### Comparison of crystals of two elements by calculated Fermi velocity and density of states near the Fermi level

The table reports Fermi velocity and density of states near the Fermi level for 10 crystals of two elements. These values were not measured but calculated, with LDA in FLEUR MaX-R8.1. Prior to these calculations, the structures were relaxed with PBEsol. The column of mean atomic masses is given by the formula of each crystal rather than by the calculations.

```
crystal  structure  mean atomic mass (u)  mean Fermi velocity (×10⁵ m/s)  DOS within 0.2 eV of the Fermi level (states/eV per atom)
YC2         I4/mmm                 37.64                             9.5                                                      0.250
LuSe     rock salt                126.97                             8.7                                                      0.465
CuPt          R-3m                129.31                             7.5                                                      0.417
TiMo2       I4/mmm                 79.92                             5.1                                                      0.749
Ta2Mo        P-3m1                152.62                             4.8                                                      0.902
CuO      rock salt                 39.77                             4.8                                                      0.710
NbRu        P4/mmm                 96.99                             4.6                                                      1.166
WP        wurtzite                107.41                             4.5                                                      0.653
AlMo3         Immm                 78.71                             3.8                                                      0.742
AgPd3         Cmmm                106.78                             3.4                                                      1.102
```

The Fermi velocity is highest for YC2 (9.5 ×10⁵ m/s) and lowest for AgPd3 (3.4 ×10⁵ m/s). In most cases, the Fermi velocity is lower where the density of states near the Fermi level is higher. An exception to this tendency is provided by TiMo2 and WP: TiMo2 has the higher density of states near the Fermi level of the two (0.749 states/eV per atom against 0.653 states/eV per atom), yet its Fermi velocity (5.1 ×10⁵ m/s) is higher than that of WP (4.5 ×10⁵ m/s).